## Data set of crystals that contain platinum with net spin moments per atom

With PBE in the unnamed code, the net spin moments per atom were calculated for 13 crystals that contain platinum. The table collects the results. For the crystal structures, a prior relaxation with PBEsol was used. No calculation is needed for the mean atomic mass, which follows from the formula alone.

| crystal | structure | mean atomic mass (u) | net moment per atom (μB) |
|---|---|---|---|
| Fe6PdPt | P4/mmm | 79.6 | 2.055 |
| Mn3PtRu2Sb3 | P3m1 | 103.0 | 0.986 |
| Mn3Ni2PtSb3 | P3m1 | 93.6 | 1.334 |
| Fe5Pt2 | C2/m | 95.6 | 1.993 |
| Co2Pt2SiGe | P-6m2 | 101.5 | 0.317 |
| Mn3Au2PtSb3 | P3m1 | 124.3 | 1.523 |
| FeCo3Ni3Pt | P-4m2 | 75.5 | 1.244 |
| Fe4CoNi2Pt | P4/mmm | 74.3 | 1.686 |
| CoNi2PtRu4 | P4/mmm | 97.0 | 0.338 |
| Co2Pt2GePb | P-6m2 | 131.3 | 0.488 |
| FeCo3Ni3Pt | Pmm2 | 75.5 | 1.264 |
| MnFePt6 | I4/mmm | 160.2 | 0.000 |
| FeCoPt6 | I4/mmm | 160.7 | 0.000 |

Fe5Pt2 and CoNi2PtRu4 have nearly the same mean atomic mass (95.6 u and 97.0 u) but clearly different net spin moment per atom: 1.993 μB against 0.338 μB. A higher mean atomic mass usually comes with a smaller net spin moment per atom in this table, with some exceptions. One exception is Fe5Pt2: its mean atomic mass is higher than that of FeCo3Ni3Pt (P-4m2) (95.6 u against 75.5 u), yet its net spin moment per atom is larger, at 1.993 μB against 1.244 μB.